This table gives the elastic constant C13, estimated Vickers hardness and elastic constant C33 of 10 crystals that contain gallium. Every value was computed with MACE-MPA-0 using MACE.

```
crystal      structure  C13 (GPa)  estimated Vickers hardness (GPa)  C33 (GPa)
AlGaIn6N8         P3m1       75.9                               9.2      240.7
GaB2As2P          P3m1       58.9                               7.6      212.1
Ga2BP3            P3m1       51.2                               6.5      182.7
Al3Ga2InP6        P31m       45.8                               6.3      173.0
Al4Ga2As5P        P3m1       45.4                               5.2      153.8
Al2Ga4SbAs5       P3m1       35.2                               4.6      135.4
AlGa5Sb3As3       P3m1       28.8                               4.2      117.0
Ga2SbAs          P-4m2       40.2                               4.1       76.6
AlGa2SbAs2        P3m1       30.8                               4.1      111.9
AlGa2InSb4        P3m1       25.5                               3.5       91.1
```

At 9.2 GPa, the estimated Vickers hardness of AlGaIn6N8 is the highest listed. AlGa2InSb4 sits at the other end with 3.5 GPa. Elastic constant C33 and estimated Vickers hardness tend to rise together here: where the elastic constant C33 is higher, the estimated Vickers hardness is usually higher too. AlGa2InSb4 and Ga2SbAs run against this tendency: AlGa2InSb4 has the higher elastic constant C33 of the two (91.1 GPa against 76.6 GPa), yet its estimated Vickers hardness is lower (3.5 GPa against 4.1 GPa).

Some of these crystals exist only on paper. Calculations of this kind cannot show whether all of them can be made.